The table below lists the distance to the site's neighbours and change in volume per atom of 11 point defects in crystals that contain nitrogen, all calculated with PBE+D3(BJ) in CP2K.

<table>
<tr><th>crystal</th><th>crystal structure</th><th>defect</th><th>mean distance to neighbours (Å)</th><th>change in volume (%)</th></tr>
<tr><td>Al3Ga3P2N4</td><td>Cm</td><td>25% C</td><td>1.97</td><td>-5.013</td></tr>
<tr><td>Sr2NCl</td><td>R-3m</td><td>14.3% O</td><td>2.64</td><td>-1.156</td></tr>
<tr><td>CuC2S2N2</td><td>P-1</td><td>25% B</td><td>1.30</td><td>-0.552</td></tr>
<tr><td>ZnGeN2</td><td>P3m1</td><td>11.1% Al</td><td>1.89</td><td>0.101</td></tr>
<tr><td>Al3GaIn2N6</td><td>P31m</td><td>Si-doped, cell of 36 atoms</td><td>1.82</td><td>0.204</td></tr>
<tr><td>AlBAsN</td><td>Cm</td><td>11.1% Sn, −1.5% biaxial strain in the (10-10) plane</td><td>2.21</td><td>0.816</td></tr>
<tr><td>Al4PN3</td><td>P3m1</td><td>16.7% C</td><td>1.94</td><td>0.854</td></tr>
<tr><td>Ge3N4</td><td>I-43d</td><td>O-doped, cell of 28 atoms</td><td>1.95</td><td>2.086</td></tr>
<tr><td>AlBN2</td><td>P3m1</td><td>25% C, −1% biaxial strain in the (0001) plane</td><td>1.81</td><td>2.942</td></tr>
<tr><td>B4AsN3</td><td>Pmm2</td><td>Zn-doped, cell of 32 atoms</td><td>1.91</td><td>3.824</td></tr>
<tr><td>Ga2AsN</td><td>P-4m2</td><td>Sb-doped, cell of 32 atoms</td><td>2.66</td><td>5.689</td></tr>
</table>

Within this set, knowing the change in volume per atom of a crystal said little about its distance to the site's neighbours.